For this table we took 15 crystals with the spinel structure that contain oxygen and ran PBE calculations in VASP to get their minimum direct gap and formation energy. We did not compute the mean atomic mass. We just read it off the chemical formula.

```
crystal  minimum direct gap (eV)  formation energy (eV/atom)  mean atomic mass (u)
MnRh2O4                    0.729                       −0.95                    46
ZnRh2O4                    0.867                       −0.95                    48
MgCo2O4                    0.879                       −1.57                    29
In2CdO4                    0.955                       −1.46                    58
Ga2CoO4                    0.983                       −1.53                    37
MgRh2O4                    1.083                       −1.30                    42
Al2CoO4                    1.148                       −2.38                    25
ZnIn2O4                    1.172                       −1.51                    51
Zn2GeO4                    1.210                       −1.49                    38
MgIn2O4                    1.829                       −1.89                    45
ZnGa2O4                    2.457                       −1.77                    38
HfZn2O4                    2.511                       −2.17                    53
Sc2CdO4                    2.742                       −2.85                    38
Sc2ZnO4                    2.961                       −2.92                    31
Mg2SiO4                    4.783                       −2.77                    20
```

Crystals whose minimum direct gap was larger usually had a formation energy that was lower, with some exceptions. An exception we marked was MgRh2O4. Its minimum direct gap of 1.083 eV was larger than the 0.879 eV of MgCo2O4, but its formation energy of −1.30 eV/atom came out higher than the −1.57 eV/atom of MgCo2O4.